Here we present mean nearest-neighbour distance, maximum zone-centre phonon frequency without LO shift, band gap and minimum optical phonon frequency for 11 crystals that contain lithium, all calculated with PBE+D3(BJ) in CP2K.

```
crystal               mean nearest-neighbour distance (Å)  max. phonon at Γ, no LO shift (cm⁻¹)  band gap (eV)  min. optical phonon at Γ (cm⁻¹)
LiAlH4 (I4_1/a)                                      1.70                                1748.3           3.96                              146
LiBiO3 (R-3c)                                        1.95                                 593.9           0.47                             -180
Li2O (antifluorite)                                  1.97                                 570.8           5.30                              457
LiGaO2 (R-3m)                                        2.05                                 563.4           3.78                              219
LiInO2 (R-3m)                                        2.22                                 478.2           2.19                              131
LiAsO2 (R-3m)                                        2.20                                 472.9           1.08                             -190
Li2S (antifluorite)                                  2.43                                 421.3           3.71                              360
LiAl (Fd-3m)                                         2.70                                 396.4           0.00                              295
Li2Se (antifluorite)                                 2.55                                 386.3           3.24                              308
LiAlPbAs2 (Pmmm)                                     2.63                                 345.0           0.00                               32
LiAgO (half-Heusler)                                 2.31                                 259.9           0.00                              103
```

LiAl shows the largest mean nearest-neighbour distance in the table, at 2.70 Å, while LiAlH4 shows the smallest, at 1.70 Å. Crystals with a higher maximum zone-centre phonon frequency without LO shift tend to have a smaller mean nearest-neighbour distance. LiAl and LiAgO go against this trend: LiAl has the higher maximum zone-centre phonon frequency without LO shift of the two (396.4 cm⁻¹ against 259.9 cm⁻¹), yet its mean nearest-neighbour distance is larger (2.70 Å against 2.31 Å). The series Li2O 1.97 Å, Li2S 2.43 Å, Li2Se 2.55 Å shows a mean nearest-neighbour distance that increases at every step down the group. A negative value in the phonon table should be read as an imaginary frequency. It signals that the structure is unstable in this form.